## Calculated density of states near the Fermi level and distance to the site's neighbours of point defects in crystals that contain niobium

Each row gives the density of states near the Fermi level and distance to the site's neighbours of one of 17 point defects in crystals that contain niobium, as calculated with PBE+D3(BJ) in VASP.

| crystal | crystal structure | defect | DOS within 0.4 eV of the Fermi level (states/eV per atom) | mean distance to neighbours (Å) |
|---|---|---|---|---|
| NbSnSe2S2 | P2/m | P-doped, cell of 24 atoms | 0.352 | 2.579 |
| NbMoS4 | P-6m2 | 25% Bi | 0.617 | 3.001 |
| NbSn3Se2S6 | P-3m1 | Br-doped, cell of 36 atoms | 0.289 | 2.868 |
| NbSnS4 | P-3m1 | Br-doped, cell of 24 atoms | 0.312 | 2.794 |
| NbMoSe4 | P-6m2 | 2.78% As | 0.378 | 2.577 |
| NbInTe2Se2 | P2/m | Cl-doped, cell of 24 atoms | 0.419 | 2.785 |
| NbS2 | CdI2 type | N-doped, +1% biaxial strain in the (0001) plane, cell of 27 atoms | 0.493 | 2.016 |
| NbMoSe2S2 | P-6m2 | Fe-doped, cell of 24 atoms | 0.490 | 2.431 |
| NbWS4 | P-6m2 | 25% P | 0.169 | 2.293 |
| NbWSe4 | P-6m2 | 25% Cl | 0.703 | 2.572 |
| TaNbTe2Se2 | P-6m2 | Sb-doped, cell of 24 atoms | 0.748 | 2.805 |
| NbW3S8 | Imm2 | 12.5% Cl | 0.017 | 2.477 |
| TiNbSn2S8 | P3m1 | 12.5% As | 0.341 | 2.631 |
| TaNbW2Se8 | Pmm2 | As-doped, cell of 24 atoms | 0.418 | 2.590 |
| HfNbS4 | P-3m1 | 25% N | 0.539 | 2.068 |
| NbWTeSe3 | Pm | 8.33% P | 0.416 | 2.435 |
| NbWSe2S2 | P-6m2 | I-doped, cell of 24 atoms | 0.410 | 2.732 |

The highest density of states near the Fermi level in the table belongs to Sb-doped TaNbTe2Se2 (0.748 states/eV per atom), the lowest to NbW3S8 with 12.5% Cl (0.017 states/eV per atom). Sorting by distance to the site's neighbours gives no recognisable order in density of states near the Fermi level. Compare Br-doped NbSnS4 and Sb-doped TaNbTe2Se2: distance to the site's neighbours 2.794 Å and 2.805 Å, density of states near the Fermi level 0.312 states/eV per atom and 0.748 states/eV per atom. Similar in one, clearly apart in the other.